## Worked example: volume per atom and density of crystals of space group Fm-3m

Using MACE-MPA-0 as implemented in MACE, the volume per atom and density were calculated for 8 crystals of space group Fm-3m. The results are shown below.

```json
[
  {"crystal": "Sr2LaTiO6", "volume per atom (Å³)": 15.567, "density (g/cm³)": 4.89},
  {"crystal": "K2MnAuF6", "volume per atom (Å³)": 16.728, "density (g/cm³)": 4.41},
  {"crystal": "Ni7Pd", "volume per atom (Å³)": 11.561, "density (g/cm³)": 9.29},
  {"crystal": "Sr2TiSnO6", "volume per atom (Å³)": 12.996, "density (g/cm³)": 5.59},
  {"crystal": "TaRuSn2O6", "volume per atom (Å³)": 13.159, "density (g/cm³)": 7.77},
  {"crystal": "BaTi2PbO6", "volume per atom (Å³)": 12.844, "density (g/cm³)": 6.93},
  {"crystal": "TiCd2SiO6", "volume per atom (Å³)": 10.491, "density (g/cm³)": 6.28},
  {"crystal": "K2TeBr6", "volume per atom (Å³)": 37.030, "density (g/cm³)": 3.41}
]
```

In this set, no crystal has a volume per atom above that of K2TeBr6 (37.030 Å³), and none has one below that of TiCd2SiO6 (10.491 Å³). Here the volume per atom and the density tend to move in opposite directions. Not every pair follows this. Although TaRuSn2O6 has a larger volume per atom than TiCd2SiO6 (13.159 Å³ against 10.491 Å³), its density is higher (7.77 g/cm³ against 6.28 g/cm³). Although TaRuSn2O6 has the larger volume per atom, it is the denser of the two. The reason is that its atoms are heavier on average: 62 u against 40 u for TiCd2SiO6. The 5 crystals that contain oxygen have a mean volume per atom of 13.011 Å³. The others have a mean of 21.773 Å³.